This table lists the band gap and effective electron mass of 12 crystals that contain cadmium. The values were calculated with r2SCAN in VASP. The atomic positions and cells were relaxed with PBEsol beforehand. The mean atomic mass column was not calculated. It comes from the formula of each crystal.

| crystal | mean atomic mass (u) | band gap (eV) | electron mass (mₑ) |
|---|---|---|---|
| Cd5Te4Se (I-4) | 115 | 1.21 | 0.094 |
| Mg2Cd4Te3Se3 (P3m1) | 93 | 0.97 | 0.147 |
| Mg2ZnCdO4 (Pmm2) | 36 | 1.95 | 0.274 |
| Cd2Ag2AsPO8 (Amm2) | 48 | 0.92 | 0.319 |
| CdTeO4 (Pmn2_1) | 51 | 1.76 | 0.291 |
| ZnCdSeS (Pmm2) | 72 | 1.52 | 0.142 |
| MgCd2HgTe4 (I-4) | 120 | 1.21 | 0.104 |
| ZnCdSn2O6 (R3) | 51 | 1.89 | 0.208 |
| Al2CdSe4 (I-4) | 69 | 2.70 | 0.213 |
| MgZn2CdO4 (Amm2) | 41 | 1.14 | 0.229 |
| Cd4Te2SeS (Pm) | 102 | 0.61 | 0.110 |
| Mg3CdF8 (Cmmm) | 28 | 5.71 | 0.585 |

Most crystals with a larger effective electron mass show a lower mean atomic mass. This does not have to hold for every pair. One exception can be seen when Cd2Ag2AsPO8 is compared with Mg2ZnCdO4. Cd2Ag2AsPO8 has the larger effective electron mass, 0.319 mₑ against 0.274 mₑ. But its mean atomic mass is higher, 48 u against 36 u.